### Electron affinity and ionisation energy of films with (110) faces

The values in the following table are electron affinity and ionisation energy for 7 films with (110) faces, all computed with PBE in CP2K. The structures used here come from earlier relaxations with PBEsol.

```
crystal	crystal structure	film	electron affinity (eV)	ionisation energy (eV)
NbGaO4(110)	C2/m	10.8 Å	3.885	7.25
YSc4N5(110)	I4/m	20.4 Å	3.702	3.87
Mg4ZnO5(110)	C2/m	11.3 Å	3.257	4.97
YSc2N3(110)	–	9 Å, Y at the surface	3.166	3.18
TiO2(110)	I4_1/amd	5.3 Å	4.325	7.22
ZrO2(110)	I4_1/amd	5.7 Å	2.801	6.78
K3Sb(110)	Fm-3m	5.9 Å	2.028	2.23
```

There is a tendency for electron affinity and ionisation energy to go up together, with some exceptions. The tendency does not hold for YSc4N5(110) and ZrO2(110). Although YSc4N5(110) has the larger electron affinity, 3.702 eV compared with 2.801 eV, its ionisation energy of 3.87 eV is lower than the 6.78 eV of ZrO2(110).